Using VASP 6.6.1 with HSE06, minimum direct gap and electron affinity were computed for 18 films with (11-20) faces, and these values make up the table below. The crystal structures used here had previously been relaxed with PBE.

| crystal | crystal structure | film | minimum direct gap (eV) | electron affinity (eV) |
|---|---|---|---|---|
| AlGaInAs3(11-20) | P3m1 | 6.3 Å | 1.3 | 4.506 |
| ZnHgSeS(11-20) | P3m1 | 8.3 Å | 2.2 | 4.230 |
| InCuTe2(11-20) | P3m1 | 6.6 Å | 1.1 | 4.208 |
| Si(11-20) | R-3 | 16.5 Å, H-capped | 0.9 | 3.864 |
| AlInSbAs(11-20) | R3m | 8.8 Å | 1.5 | 3.784 |
| GaInSb2(11-20) | P3m1 | 9.1 Å | 1.5 | 3.653 |
| Al2AsP(11-20) | P3m1 | 7.9 Å | 2.5 | 3.608 |
| Al2CS(11-20) | R3m | 6.9 Å | 2.0 | 3.407 |
| Zn2SeS(11-20) | R3m | 7.9 Å | 3.2 | 3.378 |
| MgZnO2(11-20) | P3m1 | 4.9 Å | 3.8 | 3.041 |
| Mg4TeSe3(11-20) | R3m | 4.3 Å | 3.9 | 3.003 |
| CdPbTeSe(11-20) | R3m | 4.4 Å | 2.9 | 2.976 |
| Si2Sn(11-20) | P-3m1 | 4.1 Å, H-capped | 2.7 | 2.843 |
| BeTe(11-20) | wurtzite | 12.0 Å | 3.0 | 2.805 |
| AlN(11-20) | P6_3/mmc | 5.0 Å | 3.0 | 2.747 |
| HfAl2PbO6(11-20) | P-3m1 | 7.0 Å | 2.9 | 2.547 |
| Li2Zn2AsP(11-20) | R3m | 4.1 Å | 2.3 | 2.318 |
| Na3BrCl2(11-20) | P-6m2 | 4.0 Å | 6.0 | 1.922 |

Electron affinity and minimum direct gap tend to move in opposite directions here, a larger electron affinity mostly coming with a smaller minimum direct gap. Compare Zn2SeS(11-20) with Li2Zn2AsP(11-20). With 3.378 eV against 2.318 eV, Zn2SeS(11-20) has the larger electron affinity, and still its minimum direct gap is larger: 3.2 eV against 2.3 eV.